# Bulk modulus, formation energy and mean nearest-neighbour distance in crystals of two elements

The table below lists the bulk modulus, formation energy and mean nearest-neighbour distance of 7 crystals of two elements, all of which I calculated with PBEsol in ABINIT 10.8.3.

| crystal | bulk modulus (GPa) | formation energy (eV/atom) | mean nearest-neighbour distance (Å) |
|---|---|---|---|
| SiC (P-6m2) | 199.9 | −0.09 | 1.76 |
| LiF (wurtzite) | 54.6 | −2.93 | 1.86 |
| YN (zinc blende) | 119.4 | −1.58 | 2.26 |
| SiGe (P-6m2) | 81.1 | 0.02 | 2.38 |
| AlAs (zinc blende) | 72.3 | −0.44 | 2.46 |
| ZnIn2 (fluorite) | 50.0 | 0.04 | 2.82 |
| Li7Mg (P-6m2) | 16.0 | −0.02 | 3.03 |

On the whole, the mean nearest-neighbour distance is smaller where the bulk modulus is higher. The tendency does not hold for SiGe and LiF: with 81.1 GPa the bulk modulus of SiGe is higher than the 54.6 GPa of LiF, while the mean nearest-neighbour distance of SiGe, 2.38 Å, is larger than that of LiF, 1.86 Å. No crystal here exceeds the mean nearest-neighbour distance of Li7Mg, which is 3.03 Å, and none falls below that of SiC, which is 1.76 Å.